This memo covers 16 crystals of three elements. Their maximum atomic spin moments come from PBE calculations run in VASP 6.6.1 and are given in the table that follows. The mean atomic mass follows from the formula, so it does not depend on the method used.

| crystal | structure | max. spin moment of an atom (μB) | mean atomic mass (u) |
|---|---|---|---|
| CoNi6Pd | P4/mmm | 1.83 | 65 |
| Sr2FeO4 | I4/mmm | 2.75 | 42 |
| Sc2FeS4 | spinel | 3.29 | 39 |
| MgMnS2 | C2/m | 4.26 | 36 |
| NiMoB | Pnma | 0.00 | 55 |
| Ba3FeHg10 | Pmm2 | 2.53 | 177 |
| TiAl4Fe15 | P4/mmm | 2.36 | 50 |
| Ta3Co3C | Fd-3m | 0.91 | 105 |
| SrCr2Ga3 | Cmcm | 0.81 | 67 |
| Al2Fe2Co | C2/m | 2.24 | 45 |
| Sr5Ni17Ge8 | Amm2 | 0.00 | 67 |
| Lu3Ni11B4 | P6/mmm | 0.00 | 67 |
| Zn5CoO6 | Cm | 2.53 | 40 |
| Li2VTe2 | P-4m2 | 2.57 | 64 |
| Fe2TeO6 | P4_2/mnm | 2.64 | 37 |
| VWO5 | Amm2 | 0.85 | 45 |

In most rows, a higher mean atomic mass is paired with a smaller maximum atomic spin moment. Treat this as a tendency, not a rule. Ba3FeHg10 and NiMoB go against this tendency. The mean atomic mass of Ba3FeHg10 (177 u) is higher than that of NiMoB (55 u), yet its maximum atomic spin moment (2.53 μB) is larger than the maximum atomic spin moment of NiMoB (0.00 μB).